# Results for crystals that contain selenium: Poisson's ratio and mean nearest-neighbour distance

For 10 crystals that contain selenium, I calculated the Poisson's ratio and mean nearest-neighbour distance with SevenNet-l3i5+D3(BJ) as implemented in SevenNet 0.13.0. The results are collected in the following table. I derived the mean atomic mass from the chemical formula, not from the calculations.

```
crystal      structure  Poisson's ratio  mean nearest-neighbour distance (Å)  mean atomic mass (u)
SrSe         rock salt            0.290                               3.1096                 83.30
Sr4Se3S          Pm-3m            0.285                               3.0829                 77.43
Sb2TeSe4          C2/m            0.234                               2.7149                 98.14
In6Te2Se3S          Cm            0.296                               2.7123                101.09
In8Te3Se3S2         Pm            0.319                               2.6771                100.15
Sn4Se5S3            Cm            0.272                               2.6457                 80.49
InCdAgSe3           Cc            0.394                               2.6019                 95.34
HfTiSe4             Pc            0.328                               2.5681                 90.37
ZnCdSe2          P-4m2            0.378                               2.5130                 83.93
In2Cu2Se3S          C2            0.375                               2.3802                 78.21
```

- As a rule, though with some exceptions, I find a lower Poisson's ratio for crystals whose mean nearest-neighbour distance is larger.
- For SrSe and Sb2TeSe4, the trend is reversed: SrSe has the larger mean nearest-neighbour distance of the two (3.1096 Å and 2.7149 Å), but the Poisson's ratio of SrSe (0.290) is higher than that of Sb2TeSe4 (0.234).
- InCdAgSe3 has the highest Poisson's ratio in the table, at 0.394, while the lowest Poisson's ratio, 0.234, belongs to Sb2TeSe4.
- I find a mean Poisson's ratio of 0.283 for the 3 crystals that contain tellurium, and 0.332 for the rest.